### Results for point defects in crystals that contain selenium: defect formation energy, maximum gap near the Fermi level and outward shift of the neighbours

The following table lists 11 point defects in crystals that contain selenium together with their defect formation energy, maximum gap near the Fermi level and outward shift of the neighbours, values that were obtained from PBEsol calculations carried out in the unnamed code.

```
crystal	crystal structure	defect	defect formation energy (eV)	max. gap near the Fermi level (eV)	mean outward shift of neighbours (Å)
Zn2TeSe	P-4m2	Zn-on-Te antisite, cell of 32 atoms	2.751	0.976	-0.21
Pt2TeSe3	–	Pt-on-Te antisite, sheet, cell of 24 atoms	1.221	0.272	-0.09
GeSe2	Fdd2	Ge vacancy (site 2 of 2), cell of 35 atoms	0.996	1.263	-0.04
GaInTeSe	–	Se-on-Te antisite, sheet, cell of 36 atoms	-0.657	0.529	-0.03
Mo5Te2Se8	–	Te-on-Se antisite (site 4 of 8), sheet, cell of 30 atoms	0.696	1.452	0.00
Sn2SeS3	–	Se-on-S antisite (site 1 of 3), sheet, cell of 36 atoms	0.166	0.866	0.01
LiGdSe2	R-3m	Gd-on-Li antisite, cell of 28 atoms	-0.957	0.719	0.02
Zn3Te2Se	I-4m2	Se vacancy, cell of 29 atoms	3.342	1.456	0.03
Sb4Te2SeS3	–	Te-on-Sb antisite (site 1 of 4), sheet, cell of 20 atoms	1.162	0.280	0.05
Zn3Cd4SeS6	R3m	Se-on-S antisite (site 1 of 6), cell of 42 atoms	0.281	0.691	0.09
MgPbTeSe	R3m	Te-on-Mg antisite, cell of 28 atoms	2.985	0.349	0.18
```

Of all the crystals listed, the Se vacancy in Zn3Te2Se shows the largest maximum gap near the Fermi level (1.456 eV), while the smallest maximum gap near the Fermi level belongs to the Pt-on-Te antisite in Pt2TeSe3 (0.272 eV). In this table, the outward shift of the neighbours and the maximum gap near the Fermi level do not appear to be related in any clear way.

The defect energies are those of neutral defects, with atoms exchanged with the pure elements.